For 13 crystals of four elements, we calculated the effective hole mass, formation energy and effective electron mass with r2SCAN, using VASP 6.6.1. The results are collected in the table below. Whether all of these crystals can be made is not something these calculations answer. Some of them exist only on paper.

\begin{tabular}{lrrrr}
\hline
crystal & structure & hole mass (mₑ) & formation energy (eV/atom) & electron mass (mₑ) \\
\hline
RbYTeO & Pmm2 & 0.4 & -2.0131 & 0.411 \\
HfSiGe2O8 & Pmmm & 1.8 & -2.4748 & 0.382 \\
YSc3InN5 & Imm2 & 0.5 & -1.6794 & 0.341 \\
YScAlN3 & C2/m & 0.4 & -1.7099 & 0.334 \\
YSc4GaN6 & P2/m & 0.4 & -1.7700 & 0.286 \\
Cs2MgPbBr6 & P4/mmm & 0.2 & -1.7627 & 0.230 \\
MgZnCdO3 & Cm & 0.7 & -1.9082 & 0.227 \\
Ge2Bi2Te4S & Cm & 0.3 & -0.0959 & 0.158 \\
MgCd7Se2S6 & P3m1 & 0.4 & -0.8833 & 0.153 \\
Al3Ga3Sb5As & P3m1 & 0.2 & -0.2641 & 0.146 \\
Cu2AgPSe4 & I-42m & 0.2 & -0.1976 & 0.093 \\
Al2Ga2InAs5 & R3m & 0.2 & -0.4929 & 0.071 \\
GaIn2As2P & I-4m2 & 0.1 & -0.3913 & 0.038 \\
\hline
\end{tabular}

In most cases, the crystal with the higher formation energy has the smaller effective electron mass. An example that does not fit is YSc3InN5, whose formation energy (-1.6794 eV/atom) is higher than that of MgZnCdO3 (-1.9082 eV/atom), although its effective electron mass (0.341 mₑ) is larger than that of MgZnCdO3 (0.227 mₑ). The tendency also fails for Ge2Bi2Te4S and Al2Ga2InAs5. Although the formation energy of Ge2Bi2Te4S (-0.0959 eV/atom) is higher than that of Al2Ga2InAs5 (-0.4929 eV/atom), the effective electron mass of Ge2Bi2Te4S (0.158 mₑ) is larger than that of Al2Ga2InAs5 (0.071 mₑ).